The 6 crystals of three elements in the table below were treated with PBE+D3 in Quantum ESPRESSO, and their calculated mean nearest-neighbour distance, Young's modulus and minimum direct gap are listed.

| crystal | structure | mean nearest-neighbour distance (Å) | Young's modulus (GPa) | minimum direct gap (eV) |
|---|---|---|---|---|
| Al4P3N | P-43m | 2.1260 | 145 | 0.64 |
| BaLiCl3 | cubic perovskite | 2.6381 | 51 | 4.38 |
| Ge2CO2 | I-4m2 | 1.8482 | 115 | 1.45 |
| BaLiF3 | cubic perovskite | 2.1750 | 107 | 6.68 |
| BaLiH3 | cubic perovskite | 2.1476 | 91 | 2.68 |
| B4P3N | P-43m | 1.7878 | 422 | 0.59 |

In general, the Young's modulus tends to be lower where the mean nearest-neighbour distance is larger. This tendency is not without exceptions. Al4P3N has a larger mean nearest-neighbour distance than Ge2CO2 (2.1260 Å against 1.8482 Å), yet its Young's modulus is higher (145 GPa against 115 GPa). Crystals that contain lithium, of which there are 3, show a mean Young's modulus of 83 GPa, against 227 GPa for the rest of the table.